Point defects in crystals that contain lead: maximum atomic spin moment and gap between filled and empty levels

The table lists the maximum atomic spin moment and gap between filled and empty levels of 12 point defects in crystals that contain lead, all calculated with PBE in GPAW 26.7.0. The crystal structures had been relaxed with PBEsol before these calculations.

| crystal | crystal structure | defect | max. spin moment of an atom (μB) | gap between filled and empty levels (eV) |
|---|---|---|---|---|
| TiPbBi2O6 | R3 | Li interstitial, cell of 31 atoms | 0.12 | 0.226 |
| ScNbPb2O6 | Amm2 | 16.7% N | 0.25 | 0.000 |
| BaTi2PbO6 | Pmm2 | 8.33% N | 0.26 | 0.084 |
| PbF2 | fluorite | O-doped, cell of 24 atoms | 0.29 | 0.000 |
| Cs2PbO3 | Cmcm | 16.7% N | 0.31 | 0.143 |
| RbPb2I5 | I4/mcm | 10% Se | 0.32 | 0.265 |
| HfTiPb2O6 | R3m | 25% Ag | 0.33 | 0.111 |
| Ti3PbO8 | Cmmm | Ti vacancy (site 1 of 2), cell of 23 atoms | 0.37 | 0.000 |
| PbBrF | P4/nmm | S-doped, cell of 24 atoms | 0.39 | 0.245 |
| MgPbO3 | R3c | 25% Ag | 0.45 | 0.000 |
| WMoPb2O8 | I-4 | H interstitial, cell of 25 atoms | 0.74 | 0.432 |
| Sc2SnPbO6 | R3 | Mn-doped, cell of 30 atoms | 3.51 | 0.000 |

Sorting the crystals by maximum atomic spin moment did not bring the gaps between filled and empty levels into any clear order.